**A look at maximum zone-centre phonon frequency without LO shift, volume per atom, elastic constant C11 and elastic constant C33 across crystals of space group P3m1**

This table lists maximum zone-centre phonon frequency without LO shift, volume per atom, elastic constant C11 and elastic constant C33 for 12 crystals of space group P3m1, all calculated with MACE-MPA-0 in MACE. Keep in mind that some of these crystals exist only on paper, and calculations of this kind can't say whether every one of them can be made.

| crystal | max. phonon at Γ, no LO shift (cm⁻¹) | volume per atom (Å³) | C11 (GPa) | C33 (GPa) |
|---|---|---|---|---|
| ZnPbS2 | 275.14 | 26.71 | 60.99 | 64 |
| LaAl3O6 | 779.71 | 12.10 | 193.15 | 74 |
| FeCuSe2 | 236.86 | 21.42 | 61.81 | 102 |
| Li2ZnSi3 | 328.23 | 15.73 | 104.77 | 114 |
| La2Lu2Y2O9 | 541.87 | 14.36 | 190.75 | 163 |
| CaMgZnO3 | 546.59 | 14.25 | 137.15 | 168 |
| LuScO3 | 519.15 | 12.00 | 268.16 | 190 |
| NiIr2Mo2Si4 | 331.49 | 15.65 | 189.56 | 193 |
| AlCuPt | 334.55 | 14.33 | 197.94 | 271 |
| CoIrMo2 | 191.54 | 14.05 | 314.09 | 363 |
| HfNbCN | 615.16 | 11.58 | 521.88 | 479 |
| Ta2Nb3CN4 | 555.77 | 11.07 | 599.21 | 694 |

Ta2Nb3CN4 has the highest elastic constant C11 here, 599.21 GPa. At the other end is ZnPbS2, with 60.99 GPa. Elastic constant C11 and volume per atom mostly pull in opposite directions in this table. It doesn't hold for La2Lu2Y2O9 compared with CaMgZnO3. Its elastic constant C11 is higher (190.75 GPa against 137.15 GPa), yet its volume per atom, at 14.36 Å³, is larger than that of CaMgZnO3, at 14.25 Å³.